The data set contains 14 films that contain fluorine. For each, the mean nearest-neighbour distance and surface energy were calculated with SevenNet-0, using SevenNet.

```
crystal	crystal structure	film	mean nearest-neighbour distance (Å)	surface energy (J/m²)
Cs2IF(11-20)	R-3m	4.8 Å	3.073	0.05
BaSrI2F2(010)	P2_1/m	6.8 Å	2.679	0.26
BaF2(111)	fluorite	7.2 Å	2.663	0.30
PbF2(111)	fluorite	3.5 Å	2.582	0.32
CaIF(11-20)	P6_3/mmc	11.0 Å	2.492	0.14
Na2ClF(110)	P4/mmm	8.0 Å	2.474	0.08
BaCuF4(010)	Cmc2_1	7.1 Å	2.123	0.27
HfNF(100)	Pmn2_1	8.3 Å	2.025	1.61
MgF2(100)	rutile	9.4 Å	1.969	0.67
K2SiF6(110)	Fm-3m	8.8 Å	1.958	0.19
Li2AgF6(100)	P4_2/mnm	7.1 Å	1.950	0.26
KAlF4(100)	I-4m2	11.0 Å	1.878	0.20
RbSrCO3F(11-20)	P-6m2	5.3 Å	1.862	0.41
LiAlF4(110)	P-43m	5.9 Å	1.725	0.24
```

The values of the mean nearest-neighbour distance and of the surface energy appear unrelated across these crystals. Values of the surface energy lie between 0.05 J/m², for Cs2IF(11-20), and 1.61 J/m², for HfNF(100).